# Computed ionisation energy, band gap and electron affinity for a set of films that contain arsenic

This entry collects the ionisation energy, band gap and electron affinity of 10 films that contain arsenic. The values are results of HSE06@PBE calculations performed with GPAW. The crystal structures had previously been relaxed with PBEsol, and these calculations were made on the relaxed structures.

```
crystal           crystal structure                     film  ionisation energy (eV)  band gap (eV)  electron affinity (eV)
AlAs(11-20)                wurtzite                   10.0 Å                   5.851            2.2                   3.646
In2AsP(110)                   I-42d                    6.3 Å                   5.368            1.0                   4.373
AlGaInAs3(010)                   Cm                    8.2 Å                   5.446            1.7                   3.705
Ga2AsP(11-20)                   R3m                    3.9 Å                   5.794            2.4                   3.411
Ga5Sb2As3(110)                    –  10 Å, Sb at the surface                   4.767            0.9                   3.863
Al5As4P(100)                    I-4                    8.9 Å                   4.936            0.4                   4.487
Al3Ga2InAs6(010)                 Cm                   18.3 Å                   5.483            1.5                   3.988
Ga3As2P(100)                   Imm2                    4.0 Å                   5.730            2.3                   3.420
AlGaSbAs(11-20)                   –   8 Å, Sb at the surface                   4.855            1.0                   3.820
AlGa2SbAs2(100)                Imm2                    8.3 Å                   5.102            1.3                   3.768
```

As a rule, the band gap and the ionisation energy rise together in this table, although individual crystals may depart from this. An exception is found in AlGaInAs3(010) and Al3Ga2InAs6(010). The band gap of AlGaInAs3(010) is larger (1.7 eV against 1.5 eV), but its ionisation energy, at 5.446 eV, is lower than that of Al3Ga2InAs6(010), at 5.483 eV.